**Calculated distance to the site's neighbours and change in volume per atom of point defects in crystals that contain selenium**

This table holds calculated distance to the site's neighbours and change in volume per atom for 10 point defects in crystals that contain selenium. The method was PBE+D3(BJ), and the program was GPAW 26.7.0.

```
crystal   crystal structure                                          defect  mean distance to neighbours (Å)  change in volume (%)
SiSe2                  Ibam                                         12.5% B                           2.0803                  −2.8
MoSeS                  P3m1                                           25% V                           2.3657                  −1.0
Ti2Se3S                P3m1                       W-doped, cell of 24 atoms                           2.5338                  −1.2
Hf5Se4S6               P3m1                       Y-doped, cell of 45 atoms                           2.6795                   0.1
InSe                    R3m                      Hg-doped, cell of 28 atoms                           2.7260                  −0.6
NbWSe2S2              P-6m2                                          25% As                           2.7785                  −1.1
GaInSe2                 R3m  25% Pb, +2% biaxial strain in the (0001) plane                           2.8442                   2.0
W4Te3Se5               P3m1                                           20% I                           2.8473                   3.7
Sn4Se3S5               P3m1                                        11.1% Br                           2.8902                   0.5
Sb2TeSe2                R3m  25% Bi, +2% biaxial strain in the (0001) plane                           3.0227                  −0.6
```

In most cases, where the distance to the site's neighbours is larger, the change in volume per atom is larger. The trend fails for Sb2TeSe2 with 25% Bi against GaInSe2 with 25% Pb. Distance to the site's neighbours: 3.0227 Å and 2.8442 Å. Change in volume per atom: −0.6 % and 2.0 %. The change in volume per atom of Sb2TeSe2 with 25% Bi is smaller despite the larger distance to the site's neighbours. NbWSe2S2 with 25% As and Y-doped Hf5Se4S6 are another exception. NbWSe2S2 with 25% As has the larger distance to the site's neighbours, 2.7785 Å against 2.6795 Å. Yet its change in volume per atom is smaller, −1.1 % against 0.1 %. The distance to the site's neighbours spans from 2.0803 Å for SiSe2 with 12.5% B to 3.0227 Å for Sb2TeSe2 with 25% Bi.